Minimum direct gaps of crystals of three elements

Below, the minimum direct gaps of 19 crystals of three elements are shown. These values were obtained from G0W0@PBEsol calculations in VASP. Before these calculations, the structures had been relaxed with PBEsol. The mean atomic mass is fixed by the formula. It is not obtained from the calculations.

| crystal | mean atomic mass (u) | minimum direct gap (eV) |
|---|---|---|
| In3AsP2 (P3m1) | 80.2 | 0.6 |
| LiAsSe2 (Cc) | 60.0 | 0.9 |
| YNiBi (half-Heusler) | 118.9 | 1.1 |
| ScAgSe2 (P-3m1) | 77.7 | 1.9 |
| Ga3InP4 (P-4m2) | 56.0 | 2.0 |
| BaMg2As2 (P-3m1) | 67.2 | 2.2 |
| K3IO (Pm-3m) | 52.0 | 2.3 |
| Zn3CdS4 (P3m1) | 54.6 | 2.6 |
| SrBi2O6 (P-31m) | 66.8 | 2.8 |
| ScAuO2 (P6_3/mmc) | 68.5 | 2.9 |
| CuScO2 (P6_3/mmc) | 35.1 | 3.5 |
| Ga3AlN4 (P3m1) | 36.5 | 3.6 |
| NaYSe2 (R-3m) | 67.5 | 4.0 |
| CaSnO3 (cubic perovskite) | 41.4 | 4.4 |
| MgZnO2 (Pmmn) | 30.4 | 4.9 |
| Zr3SiO8 (P-43m) | 35.8 | 5.8 |
| Zr3HfO8 (P-42m) | 48.3 | 5.9 |
| YAlO3 (R32) | 32.8 | 6.3 |
| MgCd2F6 (P-3m1) | 40.3 | 6.8 |

A tendency is seen between minimum direct gap and mean atomic mass. Where the minimum direct gap is larger, the mean atomic mass is mostly lower. NaYSe2 is an exception. Its minimum direct gap is larger than that of K3IO (4.0 eV against 2.3 eV). Yet its mean atomic mass, 67.5 u, is higher than that of K3IO, 52.0 u.